**Minimum direct gap, ionisation energy and electron affinity computed for films with (110) faces**

We collect here the minimum direct gap, ionisation energy and electron affinity of 8 films with (110) faces. Each value was computed with PBEsol using Quantum ESPRESSO. The atomic positions and cell shapes had been optimised with PBE in advance.

| crystal | crystal structure | film | minimum direct gap (eV) | ionisation energy (eV) | electron affinity (eV) |
|---|---|---|---|---|---|
| CsH(110) | CsCl type | 8.2 Å | 2.421 | 2.836 | 0.72 |
| C(110) | diamond | 11.4 Å, H-capped | 2.071 | 3.060 | 0.99 |
| SiC(110) | zinc blende | 6.2 Å, H-capped | 2.354 | 5.151 | 2.80 |
| BSb(110) | zinc blende | 3.7 Å | 1.655 | 4.885 | 4.16 |
| GaP(110) | zinc blende | 11.7 Å | 1.694 | 5.335 | 4.22 |
| InP(110) | zinc blende | 16.9 Å | 0.834 | 5.181 | 4.35 |
| HgTe(110) | zinc blende | 11.8 Å | 0.317 | 4.954 | 4.64 |
| HgSe(110) | zinc blende | 6.7 Å | 0.612 | 5.376 | 4.76 |

Where the ionisation energy is higher, the electron affinity is usually larger as well. A counterexample is found in GaP(110) and HgTe(110). With 5.335 eV against 4.954 eV, GaP(110) has the higher ionisation energy. With 4.22 eV against 4.64 eV, its electron affinity is still smaller than that of HgTe(110). HgSe(110) shows the highest ionisation energy in the table, with 5.376 eV. CsH(110) lies at the other end, with 2.836 eV.